**The longitudinal speed of sound, entropy at 298 K and heat capacity at 300 K of crystals that contain aluminium from calculation**

The table lists the calculated longitudinal speed of sound, entropy at 298 K and heat capacity at 300 K of 13 crystals that contain aluminium, obtained with PBEsol in VASP 6.6.1.

\begin{tabular}{lrrrr}
\hline
crystal & structure & longitudinal speed of sound (km/s) & entropy at 298 K (J/(K·mol of atoms)) & isobaric heat capacity at 300 K (J/(K·mol of atoms)) \\
\hline
La6AlInN2 & Fm-3m & 4.518 & 40.1 & 24.2 \\
Al3Ag & I4/mmm & 5.140 & 34.5 & 24.7 \\
Al2CuAgS4 & I-4 & 5.611 & 28.9 & 21.9 \\
AlGa2Cu3O6 & C2/m & 6.667 & 19.4 & 19.0 \\
Al3NiRu2 & P-3m1 & 6.987 & 23.7 & 22.3 \\
Al3Co2Rh & P-3m1 & 7.092 & 22.9 & 22.3 \\
Al2Ru & Fddd & 7.221 & 21.8 & 21.7 \\
Hf3AlB8 & P6/mmm & 7.483 & 13.8 & 16.2 \\
VAlO4 & Cmcm & 7.551 & 14.2 & 17.2 \\
Al5Mo & P6\_322 & 7.863 & 23.0 & 22.4 \\
LiAlSi & half-Heusler & 8.310 & 20.2 & 21.3 \\
TiAlN2 & I-42d & 8.950 & 15.0 & 18.1 \\
ScAlN2 & R-3m & 10.246 & 13.2 & 18.0 \\
\hline
\end{tabular}

The longitudinal speed of sound is highest for ScAlN2 (10.246 km/s) and lowest for La6AlInN2 (4.518 km/s). The crystals with a higher entropy at 298 K mostly have a lower longitudinal speed of sound. Against this tendency, Al5Mo has a higher entropy at 298 K than AlGa2Cu3O6 (23.0 J/(K·mol of atoms) and 19.4 J/(K·mol of atoms)) and still a higher longitudinal speed of sound (7.863 km/s and 6.667 km/s).